Indium vacancies and their calculated defect formation energy, outward shift of the neighbours and maximum shift of a host atom

The table below lists the defect formation energy, outward shift of the neighbours and maximum shift of a host atom of 10 indium vacancies, all calculated with MACE-MPA-0+D3(BJ) in MACE.

| crystal | crystal structure | defect | defect formation energy (eV) | mean outward shift of neighbours (Å) | max. shift of a host atom (Å) |
|---|---|---|---|---|---|
| GaInO3 | R3c | In vacancy, cell of 39 atoms | 7.8 | 0.140 | 0.2 |
| Ga2In2TeSe3 | P3m1 | In vacancy (next to 1 Ga and 3 Te), cell of 31 atoms | 1.2 | -0.183 | 2.1 |
| AlIn6P7 | I-4m2 | In vacancy (site 2 of 3), cell of 27 atoms | 3.6 | -0.416 | 0.4 |
| Y2InN3 | Immm | In vacancy, cell of 29 atoms | 3.4 | 0.159 | 0.2 |
| GaInAs2 | P-4m2 | In vacancy (site 2 of 2), cell of 23 atoms | 2.4 | -0.457 | 0.5 |
| Al3In2Sb3P2 | R3m | In vacancy (next to 4 P), cell of 29 atoms | 3.3 | -0.127 | 0.2 |
| Sc3InN4 | Pmmm | In vacancy, cell of 31 atoms | 3.6 | 0.065 | 0.1 |
| In5Sb2As3 | R3m | In vacancy (site 1 of 5), cell of 29 atoms | 1.7 | -0.636 | 2.2 |
| AlInSbP | R3m | In vacancy, cell of 27 atoms | 2.2 | -0.219 | 0.5 |
| Al2In2BAs5 | Cm | In vacancy (site 2 of 2), cell of 29 atoms | 1.8 | -0.369 | 0.5 |

Of the crystals listed, the In vacancy in GaInO3 has the highest defect formation energy, 7.8 eV, and the In vacancy in Ga2In2TeSe3 the lowest, 1.2 eV. On the whole, the maximum shift of a host atom is smaller where the defect formation energy is higher. The In vacancy in AlIn6P7 and the In vacancy in Al3In2Sb3P2 show that the rule can fail. The defect formation energy is higher for the In vacancy in AlIn6P7 (3.6 eV) than for the In vacancy in Al3In2Sb3P2 (3.3 eV), whereas the maximum shift of a host atom is larger for the In vacancy in AlIn6P7 (0.4 Å) than for the In vacancy in Al3In2Sb3P2 (0.2 Å). Taking the 3 crystals that contain arsenic as one group and the rest as another, the mean defect formation energy comes to 2.0 eV and 3.6 eV. All defects are taken to be neutral. Their energies are given for atoms exchanged with the pure elements.